### Data on effective electron mass, volume per atom and band gap for crystals of space group Pm that contain oxygen

The table below holds the effective electron mass, volume per atom and band gap of 13 crystals of space group Pm that contain oxygen, obtained from LDA calculations performed in SIESTA. These results say nothing about the synthesis of the crystals, and several of them exist only as computed structures.

```
crystal         electron mass (mₑ)  volume per atom (Å³)  band gap (eV)
Zn3CdO4                       0.10                  12.4          0.436
Mg2Zn4GaIn3O12                0.19                  12.1          0.914
Mg2ZnCdS2O2                   0.20                  16.5          1.205
Mg2ZnCdS3O                    0.21                  19.2          1.188
MgZn2GaInO6                   0.21                  11.6          1.073
Mg2Zn4Ga3InO12                0.22                  11.3          1.071
Mg2ZnCdO4                     0.25                  12.6          1.484
Li4Cd2SiGeO8                  0.37                  10.9          2.665
K8SiSn3O12                    0.45                  15.7          2.368
Li2H2SO                       0.46                  10.1          3.095
MgBe3O4                       0.52                   7.9          5.627
K8Si3SnO12                    0.53                  14.1          3.184
Zr2HfTiO8                     1.03                  19.4          3.364
```

In most cases, the effective electron mass is larger where the band gap is larger. Mg2ZnCdS2O2 departs from this trend: its band gap of 1.205 eV exceeds the 1.071 eV of Mg2Zn4Ga3InO12, yet its effective electron mass of 0.20 mₑ is smaller than the 0.22 mₑ of Mg2Zn4Ga3InO12. For the 7 crystals that contain zinc, the effective electron mass averages 0.20 mₑ, compared with 0.56 mₑ for the rest.